### Table of band gap, electron affinity and ionisation energy for films that contain silicon

Data: band gap, electron affinity and ionisation energy of 6 films that contain silicon, each value calculated in VASP 6.6.1 with PBEsol. The crystal structures had been relaxed with r2SCAN beforehand.

| crystal | crystal structure | film | band gap (eV) | electron affinity (eV) | ionisation energy (eV) |
|---|---|---|---|---|---|
| SiGeO4(100) | Cmmm | 15.3 Å | 2.902 | 5.06 | 7.965 |
| Si2GeSn(11-20) | P3m1 | 6.2 Å, H-capped | 1.723 | 3.31 | 5.036 |
| CdSiSbN(11-20) | P3m1 | 9.8 Å | 0.682 | 4.09 | 4.774 |
| Si5Sn(11-20) | P3m1 | 8.0 Å, H-capped | 1.087 | 3.57 | 4.655 |
| SiGe(110) | zinc blende | 21.8 Å, H-capped | 0.650 | 3.68 | 4.326 |
| SrGaSiH(11-20) | P3m1 | 8.4 Å | 0.503 | 3.41 | 3.915 |

Crystals with a higher ionisation energy mostly have a larger band gap as well. Compare CdSiSbN(11-20) with Si5Sn(11-20): the ionisation energy is 4.774 eV and 4.655 eV, so CdSiSbN(11-20) has the higher ionisation energy. The band gap of CdSiSbN(11-20) (0.682 eV) is nevertheless smaller than that of Si5Sn(11-20) (1.087 eV). The ionisation energy ranges from 3.915 eV for SrGaSiH(11-20) to 7.965 eV for SiGeO4(100).